# Calculated surface energy and mean nearest-neighbour distance of films with (11-20) faces

For 15 films with (11-20) faces, the surface energy and mean nearest-neighbour distance were calculated with SevenNet-l3i5 using SevenNet. The results are collected in the following table.

```
crystal	crystal structure	film	surface energy (J/m²)	mean nearest-neighbour distance (Å)
MgFeB4(11-20)	P6/mmm	6.0 Å	1.567	1.8910
LiCoO2(11-20)	R-3m	8.4 Å	1.264	1.9219
Ga2PN(11-20)	P3m1	7.0 Å	0.261	2.0001
ZrB2(11-20)	P6/mmm	7.8 Å	2.434	2.0097
TiTaC2(11-20)	R-3m	6.2 Å	2.906	2.1108
FePdSi4(11-20)	R-3m	3.8 Å	1.399	2.2484
CoNiSi4(11-20)	R-3m	7.5 Å	1.425	2.3157
CrNi3(11-20)	P-6m2	6.2 Å	2.662	2.4390
BaSrNF(11-20)	R3m	7.7 Å	0.561	2.4510
GaInSbP(11-20)	P3m1	4.3 Å	0.233	2.4607
CrAgSe2(11-20)	R3m	5.6 Å	0.412	2.4707
FePt(11-20)	R-3m	6.7 Å	1.950	2.5161
TaInSe2(11-20)	P-6m2	6.8 Å	0.725	2.6611
CdHgTeSe(11-20)	P3m1	6.8 Å	0.122	2.6898
AgW2(11-20)	CdI2 type	6.9 Å	2.686	2.6906
```

Of the crystals in the table, AgW2(11-20) has the largest mean nearest-neighbour distance at 2.6906 Å, and MgFeB4(11-20) the smallest at 1.8910 Å. Sorting the crystals by mean nearest-neighbour distance does not bring out any consistent trend in the surface energy. CrNi3(11-20) and GaInSbP(11-20) have nearly the same mean nearest-neighbour distance (2.4390 Å and 2.4607 Å), yet their surface energies differ clearly, at 2.662 J/m² and 0.233 J/m².